## Crystals of space group C2 and their band gaps

For 18 crystals of space group C2, we calculated the band gaps with HSE06, running the unnamed code. Here is what came out. All geometries come from an earlier relaxation with r2SCAN. The mean atomic mass is not a calculated result. It follows directly from the formula.

| crystal | band gap (eV) | mean atomic mass (u) |
|---|---|---|
| Ca3Mg3N4 | 1.69 | 25 |
| CaMg5N4 | 2.11 | 22 |
| Y2ScCuAg2O6 | 3.62 | 50 |
| Rb4Ni3Pd3S8 | 2.33 | 61 |
| Mg2Ge2Sb3P | 1.17 | 74 |
| Zn2Si2AsP3 | 1.90 | 44 |
| Li2Ga2SeS3 | 3.91 | 41 |
| InPSe2S2 | 2.87 | 61 |
| Zn2Si2As3P | 1.79 | 55 |
| Sn4Se7S | 2.26 | 88 |
| Ga4Co6GeSn3 | 0.00 | 76 |
| Al2Ag2TeSe3 | 2.17 | 79 |
| Mg3Si2GeP6 | 1.31 | 32 |
| Y2ScCu2AgO6 | 3.76 | 46 |
| Si4Se7S | 3.44 | 58 |
| Hf3TaSiGe | 0.00 | 136 |
| Cu3Si2GeP6 | 0.00 | 42 |
| Zn2Ge2Sb3P | 0.76 | 84 |

For the 6 crystals that contain germanium, the band gap comes to 0.54 eV on average, against 2.65 eV for the remaining ones. Across these crystals, the band gap does not follow the mean atomic mass in any obvious direction.